Results for crystals of space group P-1: longitudinal speed of sound, lattice parameter c and lattice parameter b

For 8 crystals of space group P-1, the longitudinal speed of sound, lattice parameter c and lattice parameter b were calculated with PBEsol using VASP, and the table gives the results.

| crystal | longitudinal speed of sound (km/s) | c (Å) | b (Å) |
|---|---|---|---|
| SiGe2SnO8 | 8.23 | 5.31 | 5.30 |
| SrCaMg2O8 | 6.60 | 5.30 | 5.16 |
| TiSi2GeO8 | 9.87 | 5.16 | 5.15 |
| PdPtAs4 | 4.33 | 6.15 | 4.72 |
| ZrSi2GeO8 | 9.17 | 5.23 | 5.22 |
| Si2GeSnO8 | 8.85 | 5.21 | 5.21 |
| HfSi2GeO8 | 8.32 | 5.22 | 5.22 |
| CsKTl2O2 | 2.29 | 7.37 | 7.37 |

Of all entries, TiSi2GeO8 reaches the highest longitudinal speed of sound (9.87 km/s) and CsKTl2O2 the lowest (2.29 km/s). In most pairs, the crystal with the larger lattice parameter c has the lower longitudinal speed of sound. The tendency fails for SiGe2SnO8 and SrCaMg2O8. Although SiGe2SnO8 has the larger lattice parameter c, 5.31 Å against 5.30 Å, its longitudinal speed of sound of 8.23 km/s is higher than the 6.60 km/s of SrCaMg2O8.